**Calculated densities of states near the Fermi level of crystals of three elements**

The table below lists the calculated densities of states near the Fermi level of 14 crystals of three elements, obtained with rev-vdW-DF2 in Quantum ESPRESSO. The geometries were taken from an earlier relaxation carried out with r2SCAN. The mean atomic mass in the table requires no calculation, since it follows from the formula.

| crystal | DOS within 0.2 eV of the Fermi level (states/eV per atom) | mean atomic mass (u) |
|---|---|---|
| YPd2Ge2 (I4/mmm) | 0.52 | 89 |
| Hf3Ta2N5 (C2/m) | 0.30 | 97 |
| BaRh2Bi2 (I4/mmm) | 1.00 | 152 |
| Zr3HfN4 (C2/m) | 0.32 | 64 |
| Ag4TeSe5 (I4/m) | 0.51 | 95 |
| InCuAg2 (P3m1) | 0.29 | 99 |
| Na2BrN (P-6m2) | 0.30 | 35 |
| VWC2 (Pmm2) | 0.75 | 65 |
| Mn2NiCu (R3m) | 1.23 | 58 |
| Hf3Nb2N5 (C2/m) | 0.30 | 79 |
| Al5CoCu (Cm) | 0.36 | 37 |
| Au4TeSe5 (I4/m) | 0.43 | 131 |
| Cu4TeSe5 (I4/m) | 0.51 | 78 |
| Na2IN (P-6m2) | 0.32 | 47 |

We find no consistent pattern linking the density of states near the Fermi level to the mean atomic mass in this table. The density of states near the Fermi level spans from 0.29 states/eV per atom for InCuAg2 up to 1.23 states/eV per atom for Mn2NiCu. Splitting the table helps here: the 5 crystals that contain nitrogen average 0.31 states/eV per atom in density of states near the Fermi level, the remaining ones 0.62 states/eV per atom.